On the electron affinity, minimum direct gap and ionisation energy of films with (11-20) faces

For 11 films with (11-20) faces, the electron affinity, minimum direct gap and ionisation energy were calculated in SIESTA with PBEsol, and the table collects the results. Structural relaxation had been done separately, with PBE.

<table>
<tr><th>crystal</th><th>crystal structure</th><th>film</th><th>electron affinity (eV)</th><th>minimum direct gap (eV)</th><th>ionisation energy (eV)</th></tr>
<tr><td>Al2PN(11-20)</td><td>R3m</td><td>3.4 Å</td><td>3.11</td><td>2.784</td><td>5.8</td></tr>
<tr><td>GaInP2(11-20)</td><td>P3m1</td><td>8.1 Å</td><td>3.71</td><td>1.776</td><td>5.4</td></tr>
<tr><td>GaInSbP(11-20)</td><td>R3m</td><td>6.4 Å</td><td>4.60</td><td>0.302</td><td>4.8</td></tr>
<tr><td>Mg4TeSe3(11-20)</td><td>R3m</td><td>6.5 Å</td><td>3.16</td><td>2.454</td><td>5.6</td></tr>
<tr><td>Mg2SeS(11-20)</td><td>P3m1</td><td>10.3 Å</td><td>3.14</td><td>2.974</td><td>6.1</td></tr>
<tr><td>ScGaN2(11-20)</td><td>P3m1</td><td>6.8 Å</td><td>2.23</td><td>2.083</td><td>4.3</td></tr>
<tr><td>Al3Ga2As5(11-20)</td><td>R3m</td><td>8.1 Å</td><td>4.04</td><td>1.488</td><td>5.1</td></tr>
<tr><td>Ba2AgAuBi2(11-20)</td><td>P-6m2</td><td>10.0 Å</td><td>2.84</td><td>0.389</td><td>3.2</td></tr>
<tr><td>ZnSnN2(11-20)</td><td>R3m</td><td>8.5 Å</td><td>4.85</td><td>0.255</td><td>5.0</td></tr>
<tr><td>In4P3N(11-20)</td><td>R3m</td><td>10.2 Å</td><td>4.54</td><td>0.598</td><td>5.1</td></tr>
<tr><td>MgZnO2(11-20)</td><td>P3m1</td><td>6.6 Å</td><td>3.35</td><td>2.213</td><td>5.5</td></tr>
</table>

As a tendency, crystals with a larger minimum direct gap also showed a higher ionisation energy. One exception was ScGaN2(11-20): its minimum direct gap was larger than that of In4P3N(11-20) (2.083 eV against 0.598 eV), yet its ionisation energy was lower (4.3 eV against 5.1 eV). Taken as a group, the 3 crystals that contain magnesium averaged 5.7 eV in ionisation energy, the remaining ones 4.8 eV. For ionisation energy, the extremes were Mg2SeS(11-20) at 6.1 eV and Ba2AgAuBi2(11-20) at 3.2 eV.